This table covers substitution energy, distance to the site's neighbours and maximum atomic spin moment for 8 point defects in crystals that contain sulfur. The numbers come from calculations. They were run in GPAW with PBE.

```
crystal	crystal structure	defect	substitution energy (eV)	mean distance to neighbours (Å)	max. spin moment of an atom (μB)
Ga2NiS4	–	In-doped, sheet, cell of 28 atoms	0.486	2.47	1.30
S	P3_221	As-doped, cell of 27 atoms	0.460	2.27	0.28
Sr2SeS	P4/mmm	P-doped, cell of 32 atoms	3.115	3.07	0.22
NaS2	I-42d	As-doped, cell of 24 atoms	1.656	2.21	0.25
Cs2Na2TeS	P4mm	Sb-doped, cell of 24 atoms	2.472	3.23	0.25
MnS	rock salt	As-doped, cell of 32 atoms	0.915	2.57	3.99
Li2S	Immm	P-doped, +3.6% biaxial strain in the (110) plane, cell of 24 atoms	3.288	2.56	0.25
CsLi3S2	P-3m1	As-doped, cell of 36 atoms	3.110	2.50	0.27
```

Compare the maximum atomic spin moment with the substitution energy. Crystals with a larger maximum atomic spin moment mostly have a lower substitution energy. This is a tendency, not a rule. As-doped MnS and As-doped S break this trend. As-doped MnS has the larger maximum atomic spin moment of the two, 3.99 μB against 0.28 μB. Yet its substitution energy is higher: 0.915 eV against 0.460 eV. As-doped MnS has the largest maximum atomic spin moment in the table, at 3.99 μB. P-doped Sr2SeS has the smallest, at 0.22 μB.

Two conventions apply. The defects are neutral. Atoms are exchanged with the pure elements.